For 10 bismuth-doped crystals that contain nitrogen, the density of states near the Fermi level, distance to the site's neighbours and substitution energy have been calculated with PBEsol, using the unnamed code. The results are collected in the table below.

| crystal | crystal structure | defect | DOS within 0.4 eV of the Fermi level (states/eV per atom) | mean distance to neighbours (Å) | substitution energy (eV) |
|---|---|---|---|---|---|
| Th2SbN2 | I4/mmm | Bi-doped, −2% biaxial strain in the (001) plane, cell of 25 atoms | 0.2 | 3.821 | 0.11 |
| Ti2AlN | P6_3/mmc | Bi-doped, cell of 32 atoms | 0.5 | 2.709 | 5.23 |
| TiMo3N4 | P-6m2 | Bi-doped, cell of 32 atoms | 0.4 | 2.407 | 5.92 |
| TaNbN2 | P-6m2 | Bi-doped, cell of 36 atoms | 0.2 | 2.413 | 6.31 |
| TaNb5N6 | Cm | Bi-doped, cell of 36 atoms | 0.2 | 2.403 | 6.42 |
| MoN | P6_3mc | Bi-doped, cell of 32 atoms | 0.5 | 2.392 | 6.61 |
| Nb2WCN2 | Amm2 | Bi-doped, cell of 30 atoms | 0.2 | 2.432 | 6.63 |
| Hf2CN | P-3m1 | Bi-doped, cell of 36 atoms | 0.3 | 2.453 | 7.01 |
| Hf2Ti5N7 | C2/m | Bi-doped, cell of 28 atoms | 0.4 | 2.337 | 8.25 |
| Ti3NbCN3 | R3m | Bi-doped, cell of 32 atoms | 0.4 | 2.297 | 8.86 |

- Crystals with a higher substitution energy tend to have a smaller distance to the site's neighbours, although the relation is not strict.
- One departure from the trend concerns Bi-doped Hf2CN and Bi-doped TiMo3N4. With a substitution energy of 7.01 eV, Bi-doped Hf2CN lies above Bi-doped TiMo3N4 at 5.92 eV, but its distance to the site's neighbours, 2.453 Å, is larger than that of Bi-doped TiMo3N4, 2.407 Å.
- Among all entries, the substitution energy is highest for Bi-doped Ti3NbCN3, with 8.86 eV, and lowest for Bi-doped Th2SbN2, with 0.11 eV.

The defects treated here are neutral. The energies correspond to atoms exchanged with the pure elements.